## A table of outward shift of the neighbours, maximum shift of a host atom and defect formation energy for point defects in crystals that contain titanium

I calculated the outward shift of the neighbours, maximum shift of a host atom and defect formation energy of 10 point defects in crystals that contain titanium with PET-OMat-S. The program used was UPET. The results are collected in the table.

```
crystal       crystal structure                                               defect  mean outward shift of neighbours (Å)  max. shift of a host atom (Å)  defect formation energy (eV)
Ti5Ni4P4                   I4/m          Ti vacancy (11-fold site), cell of 25 atoms                                -0.011                            0.0                         3.212
TiTaAl6                  P4/mmm                  Al-on-Ta antisite, cell of 32 atoms                                 0.028                            0.0                         1.810
ZrTiN2                   P4/mmm  N vacancy (next to 2 Ti and 4 Zr), cell of 31 atoms                                 0.056                            0.1                         3.279
Ti5Si3                 P6_3/mcm                  Ti-on-Si antisite, cell of 32 atoms                                 0.013                            0.1                         4.326
HfTi2CN2                   Imm2                         Hf vacancy, cell of 29 atoms                                 0.051                            0.1                         4.605
TiSi                       Pnma                         Si vacancy, cell of 31 atoms                                -0.025                            0.2                         0.857
Ti5SiN8                     I-4           Ti vacancy (site 1 of 2), cell of 27 atoms                                 0.109                            0.2                        10.498
HfTiVN3                    P3m1                  Ti-on-Hf antisite, cell of 24 atoms                                -0.014                            0.2                         0.043
ZrTiPd2Si4                   Pm           Si vacancy (site 2 of 4), cell of 31 atoms                                -0.066                            0.4                         0.845
BaSr2Ti2SnO9               P3m1    Ti-on-Sr antisite (site 1 of 2), cell of 30 atoms                                -0.015                            0.5                         2.434
```

The Ti vacancy in Ti5SiN8 has a defect formation energy of 10.498 eV. This is the highest defect formation energy in the table. The Ti-on-Hf antisite in HfTiVN3 has the lowest defect formation energy, at 0.043 eV. The columns for outward shift of the neighbours and defect formation energy show a trend. The defect formation energy mostly increases as the outward shift of the neighbours increases. Comparing the Al-on-Ta antisite in TiTaAl6 and the Ti vacancy in Ti5Ni4P4 shows an exception. The outward shift of the neighbours is larger for the Al-on-Ta antisite in TiTaAl6 (0.028 Å) than for the Ti vacancy in Ti5Ni4P4 (-0.011 Å). The defect formation energy, however, is lower for the Al-on-Ta antisite in TiTaAl6 (1.810 eV) than for the Ti vacancy in Ti5Ni4P4 (3.212 eV).

Every defect in this list is neutral. Atoms are exchanged with the pure elements to form it, and the energies are given on that basis.